**Silver-doped crystals: calculated distance to the site's neighbours, density of states near the Fermi level, change in volume per atom and substitution energy**

The table lists distance to the site's neighbours, density of states near the Fermi level, change in volume per atom and substitution energy for 10 silver-doped crystals. All values were calculated with r2SCAN+SOC in the unnamed plane-wave code.

| crystal | crystal structure | defect | mean distance to neighbours (Å) | DOS within 0.4 eV of the Fermi level (states/eV per atom) | change in volume (%) | substitution energy (eV) |
|---|---|---|---|---|---|---|
| Nb3Au2 | I4/mmm | Ag-doped, cell of 25 atoms | 3.0308 | 0.627 | 0.0 | 0.729 |
| PtMo3 | Pm-3n | Ag-doped, cell of 32 atoms | 2.7980 | 0.931 | 0.2 | 2.050 |
| CuAu | P4/mmm | Ag-doped, cell of 32 atoms | 2.7458 | 0.270 | 0.0 | 0.274 |
| AlPt | P2_13 | Ag-doped, cell of 32 atoms | 2.6835 | 0.115 | 0.6 | 1.705 |
| Cu3Au | Cu3Au type | Ag-doped, cell of 32 atoms | 2.6382 | 0.285 | 0.0 | 0.587 |
| Cu3Pd | Cu3Au type | Ag-doped, cell of 32 atoms | 2.6199 | 0.311 | 0.5 | 0.645 |
| CuPd | CsCl type | Ag-doped, cell of 32 atoms | 2.6107 | 0.693 | 0.4 | 0.135 |
| WN | WC type | Ag-doped, cell of 36 atoms | 2.3590 | 0.391 | 1.4 | 0.337 |
| TaC | rock salt | Ag-doped, cell of 54 atoms | 2.3443 | 0.274 | 0.6 | 5.536 |
| LaCuO3 | R-3c | Ag-doped, cell of 40 atoms | 2.0710 | 0.243 | 2.3 | 2.163 |

- For the 3 crystals that contain gold, the mean change in volume per atom is 0.0 %. For the rest it is 0.9 %.
- Crystals with a larger distance to the site's neighbours mostly have a smaller change in volume per atom.
- One exception involves Ag-doped AlPt and Ag-doped CuPd. Of the two, Ag-doped AlPt has the larger distance to the site's neighbours, 2.6835 Å to 2.6107 Å. Its change in volume per atom, at 0.6 %, is larger than the 0.4 % of Ag-doped CuPd.
- A further exception is Ag-doped PtMo3 compared with Ag-doped Cu3Au. The distance to the site's neighbours of Ag-doped PtMo3 is larger: 2.7980 Å versus 2.6382 Å. Its change in volume per atom is still larger: 0.2 % versus 0.0 %.

Defects here are neutral. Atoms added or removed are exchanged with the pure elements.